We calculate band gaps for 12 crystals that contain aluminium with HSE06@PBE, using GPAW, and list them below. These calculations use structures relaxed earlier with PBE. The calculations do not produce the mean atomic mass. The formula determines it.

| crystal | mean atomic mass (u) | band gap (eV) |
|---|---|---|
| LaYAl2O6 (R32) | 37.78 | 6.7 |
| Al3GaO6 (R3) | 24.67 | 6.3 |
| ZnAl6SiN8 (Pm) | 22.96 | 4.8 |
| LaAlO3 (P3m1) | 42.78 | 3.5 |
| HfAl2CdO6 (P-3m1) | 44.09 | 3.4 |
| Al3In5O12 (P1) | 42.35 | 3.2 |
| Al6AsP5 (P3m1) | 32.64 | 2.3 |
| AlGa3P4 (R3m) | 45.01 | 2.3 |
| AlInS3 (R32) | 47.60 | 2.2 |
| Al4As3P (Cc) | 45.46 | 2.1 |
| Al2InAs3 (P3m1) | 65.59 | 1.3 |
| AlGa2In3N6 (P3m1) | 49.58 | 1.3 |

Across the table, band gaps and mean atomic masses mostly move in opposite directions. Exceptions exist, among them LaAlO3 and Al6AsP5. The band gap of LaAlO3 is larger (3.5 eV versus 2.3 eV), while its mean atomic mass is higher (42.78 u versus 32.64 u). LaYAl2O6 and ZnAl6SiN8 likewise go against the tendency. The band gap of LaYAl2O6 is larger (6.7 eV against 4.8 eV), while its mean atomic mass is higher (37.78 u against 22.96 u for ZnAl6SiN8). Averaged over the 5 crystals that contain oxygen, the band gap is 4.6 eV. The others average 2.3 eV.